**A table of effective electron mass and formation energy for crystals of four elements**

Let me start with what is in the table: 14 crystals of four elements and their effective electron mass and formation energy, each value from a SIESTA calculation with PBEsol.

\begin{tabular}{lrrr}
\hline
crystal & structure & electron mass (mₑ) & formation energy (eV/atom) \\
\hline
ScNbCo2Bi2 & R3m & 1.0 & -0.261 \\
CsTiCuN2 & P-4m2 & 0.6 & -0.839 \\
Sr2TaBiO6 & I4/m & 0.5 & -2.705 \\
CsLaAsCl & R3m & 0.8 & -1.627 \\
Sc2AlIn2N5 & R3m & 0.4 & -1.208 \\
NaLi3Nb4N8 & R-3m & 0.5 & -1.209 \\
Na2CdSnS4 & I-42m & 0.2 & -0.836 \\
YAl4In3O12 & R3 & 0.3 & -2.545 \\
Ba2Hf2S3O3 & Fmmm & 0.3 & -2.724 \\
Sr2TaGaO6 & P4/mcc & 1.2 & -2.970 \\
RbKHg2F6 & P4/mmm & 0.4 & -2.140 \\
VTl3SeS3 & R3m & 1.1 & -0.640 \\
Ba2ZrPbO6 & I4/m & 0.4 & -2.683 \\
Li12CrMoN8 & P-4m2 & 3.5 & -0.925 \\
\hline
\end{tabular}

Here the formation energy doesn't say much about the effective electron mass, and the two don't line up in any clear way. If we look down the effective electron mass column, Li12CrMoN8 has the largest effective electron mass, 3.5 mₑ, while Na2CdSnS4 has the smallest effective electron mass, 0.2 mₑ.